Calculated lattice thermal conductivity at 300 K and bulk modulus of crystals that contain phosphorus

This table contains the lattice thermal conductivity at 300 K and bulk modulus of 6 crystals that contain phosphorus. All values were obtained from calculations with PET-MAD-S 1.6 in UPET 0.3.1.

| crystal | lattice thermal conductivity at 300 K (W/(m K)) | bulk modulus (GPa) |
|---|---|---|
| Ga4As3P (P-43m) | 31 | 66 |
| AlIn2AsP2 (P3m1) | 33 | 66 |
| Ga2In3P5 (Imm2) | 35 | 69 |
| ScAlP2 (P3m1) | 13 | 72 |
| AlGa4As2P3 (R3m) | 29 | 72 |
| Al2GaP3 (P3m1) | 50 | 80 |

Within this table, the bulk modulus and the lattice thermal conductivity at 300 K show no clear relation to each other. Averaged over the 3 crystals that contain arsenic, the bulk modulus is 68 GPa. For the others, the mean is 74 GPa.